The outward shift of the neighbours, defect formation energy and maximum shift of a host atom of 13 point defects in crystals that contain cadmium were computed with SevenNet 0.13.0, using SevenNet-0, and are shown in the following table.

| crystal | crystal structure | defect | mean outward shift of neighbours (Å) | defect formation energy (eV) | max. shift of a host atom (Å) |
|---|---|---|---|---|---|
| CdO | zinc blende | Cd vacancy, cell of 31 atoms | 0.399 | 2.45 | 0.4 |
| CdHg2Te2Se | P3m1 | Se-on-Te antisite (next to 1 Cd and 3 Hg), cell of 24 atoms | -0.108 | -0.09 | 0.1 |
| Cd3Hg3Te4Se2 | P3m1 | Hg vacancy (site 1 of 3), cell of 35 atoms | -0.320 | 0.96 | 0.3 |
| MgCdI4 | – | Mg-on-Cd antisite, sheet, cell of 36 atoms | -0.066 | -1.38 | 0.1 |
| CdCl2 | – | Cd vacancy, sheet, cell of 35 atoms | 0.207 | 3.50 | 0.2 |
| Ga2CdO4 | spinel | Ga vacancy, cell of 27 atoms | 0.246 | 8.46 | 0.3 |
| Mg2ZnCdTe4 | Cm | Mg-on-Cd antisite, cell of 32 atoms | -0.042 | -0.83 | 0.0 |
| Mg3Zn2CdO6 | P3m1 | Mg-on-Zn antisite (site 1 of 2), cell of 36 atoms | -0.017 | -2.32 | 0.0 |
| BaSrCd4P4 | C2/m | Cd vacancy (site 1 of 2), cell of 29 atoms | 0.121 | 1.20 | 0.3 |
| CdF2 | fluorite | Cd vacancy, cell of 23 atoms | 0.222 | 0.56 | 0.2 |
| MgZnCdO3 | Cmc2_1 | Zn-on-Cd antisite, cell of 24 atoms | -0.170 | -0.79 | 0.2 |
| ZnCdGe2O6 | R3 | Cd vacancy, cell of 39 atoms | -0.025 | 3.93 | 0.9 |
| Ga2CdTe4 | I-4 | Cd vacancy, cell of 34 atoms | -0.407 | 1.46 | 0.5 |

Of the crystals in the table, the Ga vacancy in Ga2CdO4 has the highest defect formation energy (8.46 eV) and the Mg-on-Zn antisite in Mg3Zn2CdO6 the lowest (-2.32 eV). In most cases, the crystals with a higher defect formation energy are also those with a larger maximum shift of a host atom.

One exception is the Cd vacancy in CdCl2. Its defect formation energy is higher than that of the Hg vacancy in Cd3Hg3Te4Se2 (3.50 eV against 0.96 eV), and still its maximum shift of a host atom, at 0.2 Å, is smaller than that of the Hg vacancy in Cd3Hg3Te4Se2, at 0.3 Å. Averaged over the 4 crystals that contain magnesium, the defect formation energy is -1.33 eV. The remaining crystals give a mean of 2.49 eV. We treat the defects as neutral, and the energies given are for exchange of atoms with the pure elements.